### Computed mean nearest-neighbour distance and surface energy for a set of films that contain iron

The following table holds results for 15 films that contain iron, namely their mean nearest-neighbour distance and surface energy. These were computed with SevenNet-l3i5 in SevenNet.

| crystal | crystal structure | film | mean nearest-neighbour distance (Å) | surface energy (J/m²) |
|---|---|---|---|---|
| Fe2MoB4(001) | Immm | 12.5 Å | 1.9466 | 2.4 |
| FeCoB2(010) | Amm2 | 7.2 Å | 1.9495 | 2.7 |
| FeNi2(110) | I4/mmm | 3.6 Å | 2.3342 | 1.6 |
| FeNi3(311) | Cu3Au type | 4.2 Å | 2.3461 | 2.0 |
| FeGe(001) | P2_13 | 4.7 Å | 2.3863 | 0.9 |
| FeCo2Si(110) | Heusler | 5.9 Å | 2.3878 | 1.9 |
| Fe3Co2Ni(11-20) | P-3m1 | 6.0 Å | 2.3890 | 2.9 |
| Fe2CoNi(100) | I4/mmm | 7.3 Å | 2.4039 | 2.7 |
| CaMnFeAs2(100) | I-4m2 | 3.8 Å | 2.4373 | 1.0 |
| FeNi(110) | P4/mmm | 5.1 Å | 2.4398 | 2.2 |
| Fe3Re(0001) | P6_3/mmc | 6.0 Å | 2.4697 | 2.7 |
| FePd(10-10) | R-3m | 5.5 Å | 2.4810 | 1.5 |
| Fe4CoPt5(110) | P4/mmm | 7.6 Å | 2.4889 | 2.1 |
| V2FeRu(110) | P4/mmm | 6.2 Å | 2.5018 | 2.1 |
| FeSb2(010) | Pnnm | 16.1 Å | 2.5505 | 0.7 |

Of the crystals in the table, Fe3Co2Ni(11-20) has the highest surface energy, at 2.9 J/m², and FeSb2(010) has the lowest, at 0.7 J/m². For these crystals, the surface energy does not follow the mean nearest-neighbour distance in any clear way.